### Crystals that contain oxygen: band gaps

The table below gives the calculated band gaps of 15 crystals that contain oxygen, obtained with PBEsol+U in Quantum ESPRESSO. The geometries used here come from an earlier relaxation with PBE. Note on the columns: the mean atomic mass is taken from the formula, not calculated.

```
crystal                    band gap (eV)  mean atomic mass (u)
ZnCdO2 (P3m1)                       0.00                  52.4
ZrTiGe2O6 (Fm-3m)                   1.59                  38.0
TiO2 (fluorite)                     1.73                  26.6
TiGeO4 (P-42_1m)                    1.81                  30.7
BaTiO3 (cubic perovskite)           1.93                  46.6
Zr2TiSnO8 (I-42m)                   2.13                  39.8
Hf2TiPb3O9 (P4/mmm)                 2.19                  78.0
Ba2ZrTiO6 (Fm-3m)                   2.43                  51.0
Ca2ZrTiO6 (Fm-3m)                   2.58                  31.5
NiO (R-3m)                          2.66                  37.3
LiHfFeO4 (I-4m2)                    2.76                  43.6
Li2TiO3 (C2/c)                      2.86                  18.3
Ba2SrZr3O9 (P4/mmm)                 3.12                  52.0
Zr2HfTiO8 (Pm)                      3.16                  44.7
Hf3SnO8 (P-43m)                     3.76                  65.2
```

The mean atomic mass and the band gap do not appear to be related here in any clear way. ZnCdO2 and Ba2SrZr3O9 are close in mean atomic mass, 52.4 u against 52.0 u, but not in band gap, 0.00 eV against 3.12 eV. The largest band gap belongs to Hf3SnO8 (3.76 eV), the smallest band gap to ZnCdO2 (0.00 eV). The mean band gap is 2.97 eV for the 4 crystals that contain hafnium and 2.08 eV for the others.